Using CP2K 2026.2 at the optB88-vdW level, we calculated the density of states near the Fermi level, volume per atom and density of 9 crystals that contain germanium. The results are tabulated below.

| crystal | structure | DOS within 0.2 eV of the Fermi level (states/eV per atom) | volume per atom (Å³) | density (g/cm³) |
|---|---|---|---|---|
| ZnGeS2 | P4mm | 0.144 | 21.80 | 3.849 |
| SiGe | NiAs type | 0.390 | 19.32 | 4.328 |
| SiGe2Sn | Fmm2 | 0.055 | 27.72 | 4.373 |
| GeSe2 | CdI2 type | 0.310 | 23.91 | 5.337 |
| ZnGe4PbN2 | P-6m2 | 0.374 | 18.55 | 6.615 |
| V3WSi2Ge2 | Pm | 0.659 | 14.61 | 7.646 |
| Ti3TaGe2 | I4mm | 0.772 | 16.40 | 7.927 |
| VWSi2Ge2 | P4/mmm | 0.368 | 14.54 | 8.304 |
| HfSiGe | Fdd2 | 0.329 | 17.43 | 8.867 |

As a rule, though not in every case, the volume per atom is smaller where the density of states near the Fermi level is higher. Compare SiGe with VWSi2Ge2: the former has the higher density of states near the Fermi level, at 0.390 states/eV per atom against 0.368 states/eV per atom, but its volume per atom of 19.32 Å³ is larger than the 14.54 Å³ of VWSi2Ge2. The calculations cannot confirm that all of these crystals can be made. Some have so far been described only on paper.